**Ionisation energy, minimum direct gap and electron affinity of films that contain indium**

Below are 11 films that contain indium with their ionisation energy, minimum direct gap and electron affinity, all computed at the PW91 level using SIESTA. Before these calculations, the crystal structures were relaxed with PBEsol.

| crystal | crystal structure | film | ionisation energy (eV) | minimum direct gap (eV) | electron affinity (eV) |
|---|---|---|---|---|---|
| AlIn2N3(100) | Cmc2_1 | 10.2 Å | 5.102 | 1.0 | 4.122 |
| In2O3(100) | C2/m | 5.8 Å | 6.355 | 0.8 | 5.519 |
| Al2GaIn2As5(010) | Cm | 6.2 Å | 5.094 | 0.8 | 4.688 |
| AlIn2P3(100) | I-4m2 | 8.1 Å | 5.224 | 1.8 | 3.947 |
| AlInP2(11-20) | R3m | 6.0 Å | 5.369 | 0.6 | 4.792 |
| GaInN2(010) | Cm | 5.0 Å | 5.258 | 0.7 | 4.580 |
| Al5In2N7(110) | – | 11 Å, In at the surface | 4.479 | 0.5 | 3.946 |
| GaIn4Sb5(100) | Imm2 | 9.1 Å | 4.471 | 0.8 | 3.677 |
| InAs(110) | zinc blende | 12.9 Å | 4.842 | 0.7 | 4.167 |
| YSc2InN4(100) | I-4m2 | 11.6 Å | 3.498 | 1.0 | 2.499 |
| In2Si2O7(110) | C2/m | 10.4 Å | 7.258 | 2.4 | 4.995 |

Of all entries, In2O3(100) has the largest electron affinity, at 5.519 eV, and YSc2InN4(100) the smallest, at 2.499 eV. Broadly, a higher ionisation energy goes with a larger electron affinity in this set. AlIn2P3(100) runs against this trend: its ionisation energy is higher than that of Al2GaIn2As5(010) (5.224 eV against 5.094 eV), yet its electron affinity, at 3.947 eV, is smaller than the 4.688 eV of Al2GaIn2As5(010).